**Table of minimum direct gaps: crystals that contain oxygen**

This table holds calculated minimum direct gaps for 9 crystals that contain oxygen. The method is r2SCAN+D3(BJ), and the program is GPAW. Structures were relaxed beforehand with PBE+D3(BJ). The column of mean atomic mass follows directly from each formula.

| crystal | structure | mean atomic mass (u) | minimum direct gap (eV) |
|---|---|---|---|
| LiSe2ClO2 | Imm2 | 38.72 | 1.1 |
| GeO2 | I4/m | 34.88 | 3.3 |
| LiInO2 | P4/nmm | 38.44 | 1.7 |
| Sb2IBrO2 | P4mm | 80.39 | 1.9 |
| ZnCd2SnO4 | Amm2 | 59.11 | 1.9 |
| GeO2 | rutile | 34.88 | 2.0 |
| AlH3O3 | P2_1/c | 11.14 | 6.4 |
| ZnO | P6_3/mmc | 40.69 | 1.1 |
| AlHO2 | Pmmn | 15.00 | 5.9 |

By and large, the crystals with the larger minimum direct gap are those with the lower mean atomic mass. Sb2IBrO2 and LiSe2ClO2 break the pattern. The minimum direct gap of Sb2IBrO2 is larger (1.9 eV against 1.1 eV), but its mean atomic mass is higher (80.39 u against 38.72 u).